Below are 12 crystals that contain nickel. Their maximum atomic spin moment and density of states near the Fermi level come from SCAN calculations carried out in VASP 6.6.1. All structures were taken after a relaxation with PBEsol.

```
crystal,structure,max. spin moment of an atom (μB),DOS within 0.2 eV of the Fermi level (states/eV per atom)
Fe2Ni2AuPt3,Pmm2,3.44,0.64
Fe2Ni2PdPt3,Pmm2,3.43,0.59
AlFeNi3Pd3,P-4m2,3.41,0.52
MnFeCo3Ni3,P4mm,3.36,0.65
Fe3Ni4Pt,Pmmm,3.14,0.64
FeNi,R-3m,2.80,0.85
FeCoNi,I4mm,2.78,0.81
Co2NiPt,C2/m,1.99,0.84
CoNiCu,I4mm,1.93,0.67
CoNiCu2,P4mm,1.90,0.69
Co4Ni3,I4/mmm,1.90,0.78
CoNiRu2,P-6m2,1.56,0.92
```

The highest density of states near the Fermi level belongs to CoNiRu2, at 0.92 states/eV per atom. The lowest belongs to AlFeNi3Pd3, at 0.52 states/eV per atom. Crystals with a higher density of states near the Fermi level mostly have a smaller maximum atomic spin moment. For FeNi and CoNiCu2, the density of states near the Fermi level is 0.85 states/eV per atom and 0.69 states/eV per atom, and the maximum atomic spin moment is 2.80 μB and 1.90 μB. Here the crystal with the higher density of states near the Fermi level has the larger maximum atomic spin moment, against the tendency. Of the crystals listed, 7 contain cobalt. Their mean density of states near the Fermi level is 0.77 states/eV per atom, compared with 0.65 states/eV per atom for the others. The density of states near the Fermi level is 0.85 states/eV per atom for FeNi and 0.84 states/eV per atom for Co2NiPt, nearly the same. The maximum atomic spin moment, however, is 2.80 μB for FeNi and 1.99 μB for Co2NiPt.